The 10 crystals that contain gallium in the following table were each treated with PBE in VASP 6.6.1, and the table shows the calculated density, volume per atom and formation energy.

| crystal | structure | density (g/cm³) | volume per atom (Å³) | formation energy (eV/atom) |
|---|---|---|---|---|
| GaAgTe2 | P-42_1m | 6.664 | 26.96 | -0.07 |
| Ga2InSb3 | Imm2 | 5.346 | 32.07 | -0.14 |
| Ga2In4Sb3As3 | Pmn2_1 | 5.321 | 30.92 | -0.16 |
| Sc3Ga2N5 | C2/m | 5.246 | 10.90 | -1.10 |
| AlGa2Sb3 | Cc | 4.894 | 30.07 | -0.16 |
| GaInAsP | Cm | 4.818 | 25.03 | -0.26 |
| Al5GaAs5P | P3m1 | 4.582 | 18.43 | -0.21 |
| GaIn3P4 | R3m | 4.458 | 25.05 | -0.25 |
| GaAl3As4 | P-43m | 3.961 | 23.60 | -0.45 |
| MgAlGaS4 | R3m | 2.828 | 20.91 | -0.90 |

As the formation energy becomes higher, the density mostly becomes higher too, with some exceptions. Compare GaIn3P4 with Sc3Ga2N5: GaIn3P4 has the higher formation energy (-0.25 eV/atom against -1.10 eV/atom) but the lower density (4.458 g/cm³ against 5.246 g/cm³). Of the crystals in the table, GaAgTe2 has the highest density (6.664 g/cm³) and MgAlGaS4 the lowest density (2.828 g/cm³). The mean density is 4.066 g/cm³ among the 4 crystals that contain aluminium and 5.309 g/cm³ among the remainder.